## Computed values for point defects in crystals that contain antimony: distance to the site's neighbours and change in volume per atom

The table summarizes MACE-MPA-0 results from MACE for the distance to the site's neighbours and change in volume per atom of 7 point defects in crystals that contain antimony.

```
crystal,crystal structure,defect,mean distance to neighbours (Å),change in volume (%)
Hf6NiSb2,P-62m,25% Bi,3.01,1.053
AlGa2In3Sb6,P3m1,"Pb-doped, cell of 36 atoms",2.95,0.772
ZnSb2O4,P4_2/mbc,"Cd-doped, cell of 28 atoms",2.30,3.621
GaSb,zinc blende,"Pb-doped, cell of 54 atoms",2.91,1.111
Ga2SbAs,R3m,"Te-doped, cell of 28 atoms",2.74,0.216
Ga7Sb6As,R3m,16.7% Se,2.61,-0.925
Ga3In3SbAs5,Cm,"Si-doped, cell of 36 atoms",2.48,-0.376
```

Among these crystals, Hf6NiSb2 with 25% Bi has the largest distance to the site's neighbours at 3.01 Å, while Cd-doped ZnSb2O4 has the smallest at 2.30 Å. The change in volume per atom does not follow the distance to the site's neighbours in any clear way across this set.